Listed below are the volumes per atom of 6 crystals of space group Cm that contain arsenic, as calculated with PBEsol using VASP 6.6.1. The mean atomic mass is given for reference and is derived from the chemical formula alone.

```
crystal,volume per atom (Å³),mean atomic mass (u)
Al3Ga3As2N4,13.901,41
AlGa3SbAs3,24.137,73
GaIn4BAs6,24.514,82
Mg4In8Sb3As,24.969,91
Al2Ga4Sb3As3,25.863,77
In7SbAs2P4,27.385,86
```

Of the crystals listed, In7SbAs2P4 has the largest volume per atom (27.385 Å³) and Al3Ga3As2N4 the smallest volume per atom (13.901 Å³). The volumes per atom and mean atomic masses in the table are broadly correlated: crystals with a larger volume per atom mostly show a higher mean atomic mass. One deviation from the trend is found when Al2Ga4Sb3As3 is compared with GaIn4BAs6: with a larger volume per atom (25.863 Å³ against 24.514 Å³), Al2Ga4Sb3As3 nevertheless has a mean atomic mass that is lower (77 u against 82 u). Averaged over the 3 crystals that contain indium, the volume per atom is 25.623 Å³. For the other crystals, the average is 21.300 Å³.